# Density of states near the Fermi level and maximum shift of a host atom of scandium interstitials

We look at the density of states near the Fermi level and maximum shift of a host atom of 7 scandium interstitials. The numbers are calculated, not measured. The method is r2SCAN, and the program is the unnamed code.

| crystal | crystal structure | defect | DOS within 0.4 eV of the Fermi level (states/eV per atom) | max. shift of a host atom (Å) |
|---|---|---|---|---|
| Sc8Se | P-62m | Sc interstitial, cell of 28 atoms | 1.109 | 0.8 |
| Sc7P3 | P6_3mc | Sc interstitial, cell of 41 atoms | 0.856 | 0.7 |
| ScInCu | P6_3/mmc | Sc interstitial, cell of 37 atoms | 0.622 | 1.0 |
| ScMnAsO | P4/nmm | Sc interstitial, cell of 33 atoms | 0.458 | 1.4 |
| Sc5As4Se | I4/m | Sc interstitial, cell of 31 atoms | 0.429 | 0.4 |
| Sc8N5 | R-3m | Sc interstitial, cell of 53 atoms | 0.403 | 0.3 |
| Sc4InN3 | P6_3/mmc | Sc interstitial, cell of 49 atoms | 0.279 | 0.9 |

Compare the maximum shift of a host atom with the density of states near the Fermi level. No clear pattern connects the two in this table. The largest maximum shift of a host atom in the table is that of the Sc interstitial in ScMnAsO. The smallest is that of the Sc interstitial in Sc8N5.